### Calculated values of density of states near the Fermi level, distance to the site's neighbours and change in volume per atom for point defects in crystals that contain lead

In the following table you will find 7 point defects in crystals that contain lead together with their density of states near the Fermi level, distance to the site's neighbours and change in volume per atom. All of these numbers were calculated with LDA in VASP.

| crystal | crystal structure | defect | DOS within 0.4 eV of the Fermi level (states/eV per atom) | mean distance to neighbours (Å) | change in volume (%) |
|---|---|---|---|---|---|
| TaPbS2 | P6_3/mmc | 25% O | 0.29 | 2.17 | -8.21 |
| TlPb | R-3m | 25% Ga | 0.44 | 3.38 | -3.14 |
| ZrTiPb2 | Pmma | 12.5% W | 0.71 | 3.12 | -0.15 |
| GePb3C2 | P3m1 | 25% B | 0.24 | 2.34 | 0.35 |
| Si3Sn2Pb3 | P3m1 | 16.7% P | 0.23 | 2.60 | 0.66 |
| Ge6SnPb | P3m1 | Bi-doped, cell of 32 atoms | 0.19 | 2.79 | 2.50 |
| TiVPb2O6 | P4/mmm | 16.7% As | 0.22 | 2.63 | 22.12 |

I find the highest density of states near the Fermi level for ZrTiPb2 with 12.5% W, 0.71 states/eV per atom, and the lowest for Bi-doped Ge6SnPb, 0.19 states/eV per atom. As a tendency, the change in volume per atom falls as the density of states near the Fermi level rises in this table. ZrTiPb2 with 12.5% W and TaPbS2 with 25% O go against this: with 0.71 states/eV per atom against 0.29 states/eV per atom, ZrTiPb2 with 12.5% W has the higher density of states near the Fermi level, while its change in volume per atom (-0.15 %) is larger than that of TaPbS2 with 25% O (-8.21 %).